We ran MS2 calculations in GPAW on 7 crystals that contain potassium, and the table shows the resulting effective electron mass and minimum direct gap. Structure relaxation was done separately with PBEsol before the calculations shown here. Unlike the other columns, the mean atomic mass comes straight from the formula rather than from the calculations. The calculations cannot confirm that all of these crystals can be produced, and some of them have so far existed only on paper.

```
crystal,electron mass (mₑ),mean atomic mass (u),minimum direct gap (eV)
KNa2TlF6 (Fm-3m),0.65,40.3,4.0
KLaTi2O6 (Fm-3m),0.58,37.0,2.2
KLi2CuO2 (I4mm),0.97,24.8,3.6
K2SnCl6 (Fm-3m),0.48,45.5,3.0
KAlF4 (Cmmm),0.57,23.7,7.2
K3Bi (Fm-3m),0.08,81.6,0.5
K2ClF (P4/mmm),0.52,33.2,5.7
```

There is a general tendency for the minimum direct gap to be smaller in crystals whose mean atomic mass is higher, with some exceptions. The tendency does not hold for KNa2TlF6 and KLaTi2O6. Although the mean atomic mass of KNa2TlF6 is higher (40.3 u against 37.0 u), its minimum direct gap is larger than that of KLaTi2O6 (4.0 eV against 2.2 eV). KAlF4 shows the largest minimum direct gap in this set, 7.2 eV, and K3Bi the smallest, 0.5 eV. Splitting the table helps here: the 3 crystals that contain fluorine reach a mean minimum direct gap of 5.6 eV, and the remaining ones 2.3 eV.